Density and volume per atom across crystals of two elements

PBEsol calculations in the unnamed code gave the density and volume per atom listed here for 8 crystals of two elements. Mean atomic masses come from the formulas, not from the calculations.

| crystal | structure | density (g/cm³) | volume per atom (Å³) | mean atomic mass (u) |
|---|---|---|---|---|
| NaH | rock salt | 1.45 | 13.75 | 12.00 |
| LiO2 | fluorite | 2.74 | 7.86 | 12.98 |
| AlNi3 | Fmm2 | 7.65 | 11.02 | 50.77 |
| RhSb3 | Im-3 | 7.87 | 24.71 | 117.05 |
| TiRh | P4/mmm | 8.67 | 14.44 | 75.39 |
| CoSn | P6/mmm | 9.00 | 16.39 | 88.82 |
| TaSi2 | P3_212 | 9.18 | 14.30 | 79.04 |
| MoBi | rock salt | 11.48 | 22.05 | 152.47 |

The largest volume per atom belongs to RhSb3 at 24.71 Å³, the smallest volume per atom to LiO2 at 7.86 Å³. On the whole, the mean atomic mass is higher where the volume per atom is larger. Not all crystals follow this. NaH has a larger volume per atom than LiO2 (13.75 Å³ against 7.86 Å³) but a lower mean atomic mass (12.00 u against 12.98 u).